What follows is a table of 11 films with (11-20) faces together with their mean nearest-neighbour distance, surface energy and electron affinity. The values are not measured but calculated, using PBE as implemented in Quantum ESPRESSO.

```
crystal,crystal structure,film,mean nearest-neighbour distance (Å),surface energy (J/m²),electron affinity (eV)
Cs2O(11-20),R-3m,8.5 Å,2.659,0.12,1.4
YScAlN3(11-20),P3m1,6.4 Å,2.008,1.75,2.0
Al2O3(11-20),R3m,9.1 Å,1.813,1.39,3.4
ScInN2(11-20),R-3m,9.9 Å,2.167,1.90,3.8
SnPb2Se2S(11-20),P3m1,6.5 Å,2.698,0.37,3.9
CaZrSb2(11-20),R-3m,8.4 Å,2.911,0.77,3.9
SnGeSiC(11-20),R3m,3.8 Å,2.016,0.79,4.0
MgZnCdO3(11-20),P3m1,8.4 Å,1.981,0.79,4.3
CdS(11-20),NiAs type,3.8 Å,2.644,0.11,4.4
Sc2Te2Se(11-20),P-6m2,4.4 Å,2.697,0.46,4.6
BeGeAsP(11-20),R3m,9.5 Å,2.234,0.76,4.9
```

The mean nearest-neighbour distance and the surface energy tend to run in opposite directions: where the mean nearest-neighbour distance is larger, the surface energy is mostly lower. A departure from this tendency is seen for CaZrSb2(11-20) and CdS(11-20). Of the two, CaZrSb2(11-20) has the larger mean nearest-neighbour distance, 2.911 Å compared with 2.644 Å, whereas its surface energy, 0.77 J/m², is higher than the 0.11 J/m² of CdS(11-20). Another departure occurs between ScInN2(11-20) and MgZnCdO3(11-20). Here ScInN2(11-20) combines the larger mean nearest-neighbour distance, 2.167 Å as against 1.981 Å, with a surface energy of 1.90 J/m² that is higher than that of MgZnCdO3(11-20) (0.79 J/m²). Among these crystals the surface energy is highest for ScInN2(11-20), at 1.90 J/m², and lowest for CdS(11-20), at 0.11 J/m². Averaged over the 3 crystals that contain scandium, the surface energy comes to 1.37 J/m², compared with 0.64 J/m² for the remainder.